### Minimum direct gaps of crystals of space group R32

Calculated values of minimum direct gaps are reported here for 8 crystals of space group R32. They were obtained with VASP 6.6.1 at the B3LYP level. The structures employed here were taken from earlier relaxations performed with PBE. Unlike the other columns, the mean atomic mass is obtained from the formula alone and not from the calculations.

| crystal | minimum direct gap (eV) | mean atomic mass (u) |
|---|---|---|
| YAlO3 | 6.329 | 32.78 |
| MgZrAl2O6 | 5.673 | 26.55 |
| CaZrAl2O6 | 5.579 | 28.13 |
| SrZrAl2O6 | 5.401 | 32.88 |
| YGaO3 | 5.178 | 41.33 |
| BaZrAl2O6 | 4.900 | 37.85 |
| YInO3 | 4.561 | 50.34 |
| ZrAl2PbO6 | 4.488 | 44.84 |

There is a general tendency for the mean atomic mass to decrease as the minimum direct gap increases. YAlO3 and MgZrAl2O6 provide a counterexample. The minimum direct gap of YAlO3 is larger (6.329 eV against 5.673 eV), but the mean atomic mass of YAlO3 is higher (32.78 u against 26.55 u).